Below are 17 crystals of space group P-31m. We calculated their longitudinal speed of sound, elastic constant C44, Poisson's ratio and elastic constant C13 with PBEsol, using the unnamed code.

```
crystal     longitudinal speed of sound (km/s)  C44 (GPa)  Poisson's ratio  C13 (GPa)
Cr2N                                      8.67      183.2            0.286     251.70
Ti2N                                      8.36       85.7            0.289     132.09
Ti6NO2                                    8.18      106.7            0.283     128.96
ZrGe2O6                                   8.07      143.6            0.277     151.97
Mo2N                                      7.30      177.6            0.313     282.48
Mn2FeC6N6                                 6.55       54.3            0.308      69.59
Ni2Rh7                                    6.27      130.4            0.278     153.19
Ta2N                                      5.69      175.0            0.280     216.12
W2N                                       5.59      194.5            0.328     322.99
CaRh2O6                                   5.55       43.5            0.316      66.75
Ni2Ir7                                    5.47      166.6            0.270     186.20
SrSb2O6                                   5.43       40.0            0.290      51.55
Ni2Cu7                                    5.41       58.5            0.333     111.01
Ag2Pd7                                    4.66       47.1            0.362     125.99
MgSn2Br6                                  3.26       18.2            0.352      28.20
MgPb2Br6                                  2.97       18.8            0.344      27.69
Mn2FeAs6C6                                2.89        7.9            0.401      19.90
```

- Mn2FeAs6C6 has the lowest longitudinal speed of sound of all entries. Cr2N has the highest longitudinal speed of sound.
- Crystals with a higher elastic constant C44 tend to have a higher longitudinal speed of sound as well.
- The trend is not strict. For W2N the elastic constant C44 is 194.5 GPa, for Ti2N it is 85.7 GPa. So W2N has the higher elastic constant C44. But the longitudinal speed of sound of W2N (5.59 km/s) is lower than that of Ti2N (8.36 km/s).